Here are the maximum gap near the Fermi level, outward shift of the neighbours and maximum shift of a host atom of 19 point defects in crystals that contain tellurium, as obtained from LDA calculations with CP2K.

| crystal | crystal structure | defect | max. gap near the Fermi level (eV) | mean outward shift of neighbours (Å) | max. shift of a host atom (Å) |
|---|---|---|---|---|---|
| MoTe2 | – | Te vacancy, sheet, cell of 35 atoms | 0.855 | −0.09 | 0.21 |
| Cd5Te4Se | R3m | Cd vacancy (site 3 of 5), cell of 29 atoms | 0.772 | −0.12 | 0.42 |
| ScGe2SbTe5 | P3m1 | Sc-on-Sb antisite, cell of 36 atoms | 0.538 | −0.15 | 0.24 |
| GeBi3SbTe7 | P3m1 | Bi-on-Te antisite (site 2 of 7), cell of 36 atoms | 0.214 | −0.03 | 0.05 |
| Cd2TeSe | P-4m2 | Te vacancy, +2% biaxial strain in the (001) plane, cell of 31 atoms | 0.949 | −0.18 | 0.87 |
| Pb2TeSe | C2/m | Pb vacancy (next to 2 Se and 4 Te), cell of 23 atoms | 0.392 | −0.05 | 0.28 |
| Sc2Sb4Te3Se6 | Cm | Se vacancy (site 5 of 6), cell of 29 atoms | 0.309 | −0.07 | 0.61 |
| Al4Te2SeS | P3m1 | Al vacancy (site 1 of 4), cell of 31 atoms | 0.611 | −0.54 | 0.95 |
| Zn2TeSe | R3m | Te-on-Se antisite, +0.5% biaxial strain in the (0001) plane, cell of 28 atoms | 0.647 | 0.13 | 0.15 |
| Mg4Te3Se | P3m1 | Mg vacancy (site 2 of 4), −1% biaxial strain in the (0001) plane, cell of 31 atoms | 1.548 | −0.32 | 0.39 |
| MoTeSe | P-6m2 | Se-on-Te antisite, −0.75% biaxial strain in the (0001) plane, cell of 24 atoms | 0.642 | −0.04 | 0.04 |
| Ge3TeSeS | Cm | S-on-Se antisite, cell of 24 atoms | 0.334 | −0.04 | 0.09 |
| Sb2TeSeS | R3m | Se-on-S antisite, cell of 35 atoms | 0.330 | 0.05 | 0.05 |
| Mo2TeSe2S | P3m1 | Te-on-Se antisite (site 1 of 2), cell of 24 atoms | 0.383 | 0.05 | 0.05 |
| CdTe | zinc blende | Cd vacancy, cell of 31 atoms | 0.784 | −0.32 | 0.32 |
| Ge2As2Te5 | P-3m1 | Ge vacancy, cell of 35 atoms | 0.435 | −0.02 | 0.32 |
| Bi3SbTe4SeS | – | Sb-on-Bi antisite (next to 1 Se and 5 Te), sheet, cell of 20 atoms | 0.766 | −0.05 | 0.08 |
| Cd4Te3Se | R3m | Te vacancy, −3% biaxial strain in the (111) plane, cell of 31 atoms | 1.058 | −0.43 | 0.81 |
| Pb4TeSeS2 | C2/m | Se vacancy, cell of 31 atoms | 0.215 | −0.06 | 0.14 |

- The extremes of the maximum shift of a host atom are the Al vacancy in Al4Te2SeS at 0.95 Å and the Se-on-Te antisite in MoTeSe at 0.04 Å.
- There is a tendency for the outward shift of the neighbours to be smaller where the maximum shift of a host atom is larger.
- The trend breaks for the Te-on-Se antisite in Zn2TeSe and the Se-on-Te antisite in MoTeSe. Although the Te-on-Se antisite in Zn2TeSe has the larger maximum shift of a host atom of the two (0.15 Å and 0.04 Å), its outward shift of the neighbours is larger, at 0.13 Å against −0.04 Å.
- The Ge vacancy in Ge2As2Te5 and the Se vacancy in Pb4TeSeS2 are another exception: the Ge vacancy in Ge2As2Te5 has the larger maximum shift of a host atom (0.32 Å against 0.14 Å), yet its outward shift of the neighbours is larger, at −0.02 Å compared with −0.06 Å for the Se vacancy in Pb4TeSeS2.
- Of these crystals, 4 contain cadmium. Their mean maximum shift of a host atom is 0.60 Å, while the others have a mean of 0.24 Å.